This table gives calculated basal-plane product of resistivity and mean free path and electron mean free path at 300 K for 15 crystals that contain aluminium. The method is PBEsol, and the program is the unnamed code.

| crystal | structure | basal-plane product of resistivity and mean free path (×10⁻¹⁶ Ω m²) | electron mean free path at 300 K (nm) |
|---|---|---|---|
| TiAl | I4_1/amd | 25.891 | 8 |
| AlGaIr2 | P4/mmm | 18.138 | 32 |
| SrMg2AlIn | I4mm | 14.336 | 9 |
| Hf2AlC | R-3m | 13.679 | 12 |
| TiAlCu | I4mm | 13.514 | 6 |
| AlCu | WC type | 13.160 | 19 |
| TaAl3Ni2 | P4/mmm | 13.049 | 11 |
| AlRu | P3m1 | 10.659 | 5 |
| Al4CuIr | I422 | 10.136 | 7 |
| Al2Ru | P4/mmm | 9.261 | 14 |
| AlCuPt2 | P3m1 | 9.066 | 20 |
| NbAlRh2 | P4/mmm | 8.216 | 11 |
| Zr2TiAl | P4/mmm | 7.768 | 2 |
| Al3Ag | P-3m1 | 7.617 | 14 |
| AlGaRu2 | P4/mmm | 5.880 | 7 |

Of all entries, AlGaIr2 shows the longest electron mean free path at 300 K and Zr2TiAl the shortest electron mean free path at 300 K. Sorting by basal-plane product of resistivity and mean free path leaves the electron mean free path at 300 K without a recognisable pattern. Among the 3 crystals that contain titanium, the mean electron mean free path at 300 K is 5 nm. The other crystals give a mean of 13 nm.